For each of 19 crystals that contain germanium, the volume per atom, formation energy and density given in the table were obtained from PBE+D3(BJ) calculations carried out with VASP 6.6.1.

| crystal | structure | volume per atom (Å³) | formation energy (eV/atom) | density (g/cm³) |
|---|---|---|---|---|
| SrGeO3 | P6_3mc | 13.4 | -2.239 | 5.150 |
| SiGeO4 | P2_1 | 14.2 | -2.223 | 3.208 |
| ZrGePb2O6 | I4mm | 12.8 | -2.039 | 8.722 |
| ZrGe2SnO8 | Pmm2 | 11.0 | -1.930 | 6.072 |
| MgZnGe4O10 | Amm2 | 11.0 | -1.754 | 5.074 |
| Cd2GeSnO6 | R3 | 11.7 | -1.465 | 7.297 |
| K2GeBr6 | P4/mnc | 30.3 | -1.319 | 3.832 |
| CdGeCl6 | R3 | 25.3 | -0.988 | 3.264 |
| ZrGe2SnS8 | Pmm2 | 21.3 | -0.565 | 3.965 |
| CaGe2 | CdI2 type | 22.7 | -0.531 | 4.521 |
| Ni2Ru3Si3Ge2 | Cmmm | 12.4 | -0.471 | 8.675 |
| GeSn4Se5S5 | P3m1 | 23.3 | -0.380 | 5.237 |
| Ge2Sn2SeS7 | P3m1 | 21.3 | -0.375 | 4.466 |
| GaGeSnSb3Se8 | Pm | 24.1 | -0.191 | 6.185 |
| GeSnTeSe3 | P3m1 | 25.2 | -0.191 | 6.101 |
| Mg10GeBi | C2 | 21.7 | -0.041 | 3.347 |
| ZnSiGe2Te2 | R3m | 26.1 | 0.051 | 5.235 |
| GeC | P6_3mc | 12.0 | 0.338 | 5.880 |
| GePb2C | P6_3mc | 25.5 | 1.052 | 8.135 |

With a density of 8.722 g/cm³, ZrGePb2O6 stands at the top of the set. SiGeO4 stands at the bottom, with 3.208 g/cm³. Taken across the table, volume per atom and density vary without any evident pattern between them. The density is the mean atomic mass divided by the volume per atom. With the mass in u and the volume in Å³, multiplying by 1.6605 gives the density in g/cm³.